A table of defect formation energy and gap between filled and empty levels for oxygen interstitials in crystals that contain oxygen

We start with 16 oxygen interstitials in crystals that contain oxygen. Their defect formation energy and gap between filled and empty levels were calculated with r2SCAN in VASP, and the table shows the results.

| crystal | crystal structure | defect | defect formation energy (eV) | gap between filled and empty levels (eV) |
|---|---|---|---|---|
| NbAlO4 | Pbcn | O interstitial, cell of 49 atoms | 2.65 | 3.01 |
| Al2Ga2GeO8 | C2/m | O interstitial, cell of 40 atoms | 2.63 | 3.55 |
| MgZnO2 | R3m | O interstitial, cell of 29 atoms | 1.48 | 2.39 |
| Hf2GeSnO8 | Immm | O interstitial, cell of 37 atoms | 1.58 | 3.05 |
| CsIO3 | R3m | O interstitial, cell of 36 atoms | 1.63 | 2.54 |
| MoO3 | P2_1/c | O interstitial, cell of 33 atoms | 4.57 | 1.28 |
| SiGe3O8 | C2 | O interstitial, cell of 25 atoms | 1.98 | 3.60 |
| AlGaIn2O6 | Cm | O interstitial, cell of 31 atoms | 1.40 | 2.25 |
| Li2SiO3 | Cmc2_1 | O interstitial, cell of 49 atoms | 2.04 | 4.70 |
| Th2SiGeO8 | I-4m2 | O interstitial, cell of 49 atoms | 1.44 | 4.95 |
| TiGeO4 | P-42_1m | O interstitial, cell of 25 atoms | 2.14 | 2.46 |
| BaSc2Se4O12 | P-1 | O interstitial, cell of 39 atoms | 0.00 | 4.27 |
| SnSiO4 | P2_1 | O interstitial, cell of 25 atoms | 1.52 | 2.89 |
| BaTiO3 | Pm | O interstitial, cell of 31 atoms | 1.80 | 2.30 |
| MgZnSiO4 | Imma | O interstitial, cell of 29 atoms | 1.61 | 3.79 |
| LaAlO3 | I4/mcm | O interstitial, cell of 41 atoms | 2.56 | 4.36 |

The gap between filled and empty levels ranges from 1.28 eV for the O interstitial in MoO3 up to 4.95 eV for the O interstitial in Th2SiGeO8. We looked for a connection between defect formation energy and gap between filled and empty levels in these data but found none that is clear.

The defect energies in this report are for neutral defects, with atoms exchanged with the pure elements.